I calculated the band gap and bulk modulus of 8 crystals of space group Pm with rev-vdW-DF2 in CP2K 2026.2, and the table below lists the results.

```
crystal      band gap (eV)  bulk modulus (GPa)
HfSnSe2S2            0.000                  32
TaSnSe2S2            0.000                  31
Si3Sn4C              0.000                  51
Ge2SeS               0.310                  41
Ge2Sn2TeSe3          0.361                  26
Ge4TeSe2S            0.719                  28
Ge4Se3S              0.873                  30
CsSrBr2Cl            4.209                  20
```

In this set the bulk modulus is lowest for CsSrBr2Cl (20 GPa) and highest for Si3Sn4C (51 GPa). Where the bulk modulus is higher, the band gap tends to be smaller, with some exceptions. An exception I find is Ge2SeS, whose bulk modulus (41 GPa) is higher than that of TaSnSe2S2 (31 GPa) while its band gap (0.310 eV) is larger than that of TaSnSe2S2 (0.000 eV).